## Calculated densities of states near the Fermi level of crystals of space group Cmmm

Listed below are 10 crystals of space group Cmmm with their densities of states near the Fermi level. The values were calculated in VASP at the r2SCAN level. All crystals were taken in structures that had already been relaxed with PBEsol. The column of mean atomic mass was derived from the formulas alone.

```
crystal,mean atomic mass (u),DOS within 0.2 eV of the Fermi level (states/eV per atom)
MoSnS4,57,0.439
Zr2InCuAu,112,0.570
TaMnGa2,94,0.440
Hf2W,180,1.265
Hf3TiSi4,87,0.229
Al3Cu2Ir,67,0.228
TaAlCu,90,0.368
Zr2GaInN4,53,0.246
NbCr,72,0.743
TiSnS4,49,0.079
```

In most cases, a higher mean atomic mass went with a higher density of states near the Fermi level. One counterexample was Hf3TiSi4, whose mean atomic mass of 87 u was higher than that of MoSnS4, at 57 u. Its density of states near the Fermi level, 0.229 states/eV per atom, was nevertheless lower than the 0.439 states/eV per atom found for MoSnS4. The density of states near the Fermi level ranged from 0.079 states/eV per atom for TiSnS4 to 1.265 states/eV per atom for Hf2W.